**Electron affinity, ionisation energy and band gap for a set of films that contain oxygen**

For 15 films that contain oxygen, the electron affinity, ionisation energy and band gap were calculated with WC, using Quantum ESPRESSO, and are given in the following table. The structures used here are those obtained earlier by relaxation with PBEsol.

| crystal | crystal structure | film | electron affinity (eV) | ionisation energy (eV) | band gap (eV) |
|---|---|---|---|---|---|
| HfO2(001) | rutile | 11.2 Å | 1.9 | 5.448 | 3.5 |
| Sc2TiSiO7(010) | Cm | 4.3 Å | 2.1 | 5.314 | 3.2 |
| La2Si3N4O3(100) | P-42_1m | 11.7 Å | 2.2 | 4.062 | 1.9 |
| YCuSO(11-20) | R3m | 7.6 Å | 2.4 | 4.093 | 1.7 |
| LaZnSbO(100) | – | 8 Å, Sb at the surface | 2.5 | 2.980 | 0.5 |
| Ba2PbO4(001) | I4/mmm | 19.9 Å | 2.7 | 4.019 | 1.3 |
| Sc2GaInO6(10-10) | P-3m1 | 11.7 Å | 3.4 | 5.396 | 2.0 |
| Sc2O3(0001) | – | 7 Å, O at the surface | 3.6 | 8.430 | 4.8 |
| MgZnO2(11-20) | P3m1 | 9.8 Å | 3.7 | 5.755 | 2.1 |
| YNbO4(001) | P2/c | 10.5 Å | 3.7 | 7.197 | 3.5 |
| MgWO4(001) | P2/c | 9.9 Å | 4.0 | 7.169 | 3.2 |
| SiO2(110) | rutile | 5.9 Å | 4.0 | 8.126 | 4.1 |
| HfTiO4(100) | C2/m | 12.1 Å | 4.3 | 7.400 | 3.1 |
| ZnO(10-10) | wurtzite | 11.2 Å | 5.0 | 5.843 | 0.9 |
| SnSiO4(010) | Cmmm | 12.9 Å | 5.8 | 7.298 | 1.5 |

The ionisation energy and the electron affinity tend to rise together across the table. An exception is Sc2O3(0001) compared with ZnO(10-10). Although Sc2O3(0001) has the higher ionisation energy, 8.430 eV against 5.843 eV, its electron affinity of 3.6 eV is smaller than the 5.0 eV of ZnO(10-10).

Of all crystals listed, Sc2O3(0001) has the highest ionisation energy (8.430 eV) and LaZnSbO(100) the lowest (2.980 eV). For MgWO4(001) and SnSiO4(010), nearly equal values of ionisation energy (7.169 eV, 7.298 eV) are accompanied by clearly different values of electron affinity (4.0 eV, 5.8 eV).